For 9 point defects in crystals that contain tellurium, the table reports change in volume per atom and substitution energy. All entries come from rVV10 calculations run in the unnamed code.

| crystal | crystal structure | defect | change in volume (%) | substitution energy (eV) |
|---|---|---|---|---|
| WMoTe2S2 | P3m1 | V-doped, cell of 24 atoms | -0.453 | -0.61 |
| Ge2Sb4Te7Se | Cm | Sn-doped, cell of 28 atoms | -0.236 | -0.29 |
| WTe2 | P6_3/mmc | Sn-doped, cell of 24 atoms | -0.839 | 1.98 |
| GeBi2Te4 | R-3m | Hg-doped, cell of 28 atoms | -1.578 | 0.94 |
| TiTe2 | CdI2 type | Zr-doped, cell of 27 atoms | 1.345 | -0.46 |
| HfTe2 | CdI2 type | Ta-doped, cell of 27 atoms | -1.537 | 1.76 |
| As2Te3 | R-3m | Si-doped, cell of 35 atoms | -0.555 | 0.46 |
| Bi2Te3 | R-3m | S-doped, cell of 35 atoms | -1.102 | -0.22 |
| Ti2Te2C | I4/mmm | P-doped, cell of 25 atoms | -1.266 | 0.24 |

At 1.345 %, the change in volume per atom of Zr-doped TiTe2 is the largest listed. Hg-doped GeBi2Te4 sits at the other end with -1.578 %. Change in volume per atom and substitution energy tend to move in opposite directions here: where the change in volume per atom is larger, the substitution energy is usually lower. Consider Sn-doped WTe2 and Hg-doped GeBi2Te4. Although the change in volume per atom of Sn-doped WTe2 is larger (-0.839 % against -1.578 %), its substitution energy is higher: 1.98 eV against 0.94 eV. Also against the trend: Si-doped As2Te3 has a larger change in volume per atom than S-doped Bi2Te3 (-0.555 % vs. -1.102 %) but a higher substitution energy (0.46 eV vs. -0.22 eV). The defects are neutral, and their energies are for atoms exchanged with the pure elements.